**Calculated formation energy, minimum direct gap and mean nearest-neighbour distance for crystals that contain tin**

All 9 crystals that contain tin in the table were run through VASP 6.6.1 with r2SCAN to obtain their formation energy, minimum direct gap and mean nearest-neighbour distance.

| crystal | formation energy (eV/atom) | minimum direct gap (eV) | mean nearest-neighbour distance (Å) |
|---|---|---|---|
| ZrSnO4 (Pnc2) | −2.8085 | 3.8 | 2.035 |
| K2GeSnI6 (Pm) | −1.0541 | 2.3 | 2.977 |
| LiAlSn2O6 (Pmm2) | −1.9697 | 1.4 | 1.945 |
| HfSiSn2O8 (C2/m) | −2.5612 | 3.2 | 1.902 |
| ZrTiSn2S8 (C2/m) | −1.0095 | 0.5 | 2.500 |
| Al2Sn2O7 (C2/m) | −2.2178 | 2.4 | 1.809 |
| SnSiO4 (P2_12_12) | −2.2328 | 3.4 | 1.822 |
| WSnO5 (Pmn2_1) | −1.9601 | 1.5 | 1.882 |
| SnPbO3 (I4/mcm) | −1.6057 | 2.7 | 2.176 |

Set side by side, formation energy and minimum direct gap mostly run against each other, a higher formation energy going with a smaller minimum direct gap. Compared with LiAlSn2O6, K2GeSnI6 has a higher formation energy, −1.0541 eV/atom against −1.9697 eV/atom, and nevertheless a larger minimum direct gap, 2.3 eV against 1.4 eV.